Debye temperature, minimum optical phonon frequency, maximum zone-centre phonon frequency without LO shift and volume per atom for a set of crystals that contain aluminium

This table lists 14 crystals that contain aluminium with their Debye temperature, minimum optical phonon frequency, maximum zone-centre phonon frequency without LO shift and volume per atom. All values were calculated with PET-OMAD-S+D3(BJ) in UPET 0.3.1.

| crystal | elastic Debye temperature (K) | min. optical phonon at Γ (cm⁻¹) | max. phonon at Γ, no LO shift (cm⁻¹) | volume per atom (Å³) |
|---|---|---|---|---|
| Sc2Al3InN6 (Amm2) | 842 | 83.3 | 693 | 9.9 |
| Sc2AlGaN4 (Cm) | 826 | 152.7 | 700 | 9.9 |
| YSc2AlN4 (Cmmm) | 780 | 133.7 | 660 | 11.0 |
| NaAlSi2N4 (I-4) | 743 | 244.6 | 872 | 10.2 |
| AlB5P3N3 (Cm) | 735 | 59.0 | 1384 | 11.7 |
| Y2ScAlN4 (P2/m) | 684 | 74.7 | 665 | 11.8 |
| Y2Al2Ga3N7 (R3m) | 655 | 64.3 | 708 | 10.2 |
| AlGaPN (P3m1) | 490 | 110.3 | 544 | 14.6 |
| Al5As2P3 (Imm2) | 437 | 74.4 | 447 | 20.8 |
| Al5As2P3 (R3m) | 436 | 50.9 | 467 | 20.8 |
| YAl2In2N5 (Cm) | 432 | 87.7 | 705 | 13.4 |
| Al2AsP (P3m1) | 417 | 74.4 | 425 | 21.1 |
| Al3SbAsP (Imm2) | 348 | 67.2 | 408 | 23.2 |
| AlGa3BiAs3 (Amm2) | 257 | 24.4 | 331 | 24.0 |

Sorting by Debye temperature brings out a trend: the volume per atom is mostly smaller where the Debye temperature is higher, even if not in every case. Not every pair follows this. AlB5P3N3 has a higher Debye temperature than Y2Al2Ga3N7, 735 K against 655 K, yet its volume per atom is larger: 11.7 Å³ against 10.2 Å³. Averaged over the 9 crystals that contain nitrogen, the Debye temperature is 687 K, against 379 K for the rest. Calculations of this kind do not show whether all of these crystals can be made. Some of them exist only on paper.